Calculated effective electron mass, effective hole mass and band gap of crystals that contain gallium

Here are the effective electron mass, effective hole mass and band gap I calculated for 6 crystals that contain gallium, using PBEsol as implemented in the unnamed code. The column with the mean atomic mass needs no calculation, as it is fixed by the formula.

| crystal | structure | electron mass (mₑ) | hole mass (mₑ) | mean atomic mass (u) | band gap (eV) |
|---|---|---|---|---|---|
| GaTlTeSe | P4/mbm | 0.397 | 0.431 | 120.17 | 0.40 |
| Al2GaSb2P | I-4m2 | 0.080 | 0.143 | 66.36 | 0.35 |
| Ga2InN3 | I-4m2 | 0.084 | 0.208 | 49.38 | 0.65 |
| Sc5GaN6 | P-62m | 0.442 | 0.374 | 31.55 | 0.73 |
| GaAlN2 | P-6m2 | 0.215 | 0.445 | 31.18 | 1.86 |
| Y2Al5GaN8 | P4/mmm | 0.225 | 0.431 | 30.91 | 1.84 |

The largest band gap belongs to GaAlN2 and the smallest band gap belongs to Al2GaSb2P, with values of 1.86 eV and 0.35 eV. The mean atomic mass and the band gap broadly run against each other here, so that a higher mean atomic mass usually comes with a smaller band gap.

Not every pair fits, though. GaTlTeSe has a mean atomic mass of 120.17 u and Al2GaSb2P one of 66.36 u, so GaTlTeSe is the one with the higher mean atomic mass, and still its band gap of 0.40 eV is larger than the 0.35 eV of Al2GaSb2P. If you separate out the 3 crystals that contain aluminium, their mean band gap is 1.35 eV, against 0.59 eV for the remaining ones. A similar mean atomic mass does not guarantee a similar band gap: Sc5GaN6 and GaAlN2 have mean atomic masses of 31.55 u and 31.18 u but band gaps of 0.73 eV and 1.86 eV. The band gaps from PBEsol tend to be smaller than measured band gaps.